### Project table of point defects in crystals that contain silicon with maximum shift of a host atom and maximum gap near the Fermi level

This table holds the maximum shift of a host atom and maximum gap near the Fermi level for 12 point defects in crystals that contain silicon. None of it is measured: the numbers were computed with PBEsol, using VASP 6.6.1.

\begin{tabular}{lrrrr}
\hline
crystal & crystal structure & defect & max. shift of a host atom (Å) & max. gap near the Fermi level (eV) \\
\hline
Si3N4 & P6\_3/m & Li interstitial, cell of 43 atoms & 0.1 & 4.1 \\
Si2Ge3SnN8 & C2 & Ge-on-Si antisite, cell of 28 atoms & 0.1 & 1.9 \\
Be2SiGeAs4 & I-4 & Si-on-Be antisite (site 2 of 2), cell of 40 atoms & 0.1 & 0.4 \\
MgSiAs2 & I-42d & Si-on-As antisite, cell of 32 atoms & 0.1 & 0.7 \\
Si3Ge3N8 & Pm & N vacancy (site 6 of 8), cell of 27 atoms & 0.2 & 1.2 \\
Si4GeSnN8 & Pm & Sn-on-Si antisite (site 1 of 4), cell of 28 atoms & 0.3 & 2.6 \\
Mg4SiGeO8 & P3m1 & O vacancy (site 4 of 4), cell of 27 atoms & 0.3 & 2.8 \\
TiSi3O8 & Cmmm & O vacancy (site 2 of 3), cell of 23 atoms & 0.3 & 1.1 \\
ZrSiC2 & P3m1 & Si vacancy (site 2 of 2), cell of 31 atoms & 0.6 & 0.8 \\
Si3GeO8 & Cmmm & O interstitial, cell of 25 atoms & 0.7 & 3.8 \\
BaHg2Si2Se7 & Pc & Se-on-Si antisite (site 2 of 2), cell of 24 atoms & 1.0 & 0.8 \\
La3AgSiS7 & P6\_3 & La interstitial, cell of 25 atoms & 1.1 & 0.7 \\
\hline
\end{tabular}

The largest maximum gap near the Fermi level belongs to the Li interstitial in Si3N4, with 4.1 eV, and the smallest maximum gap near the Fermi level to the Si-on-Be antisite in Be2SiGeAs4, with 0.4 eV. As far as this table goes, the maximum shift of a host atom and the maximum gap near the Fermi level are not related in any obvious way.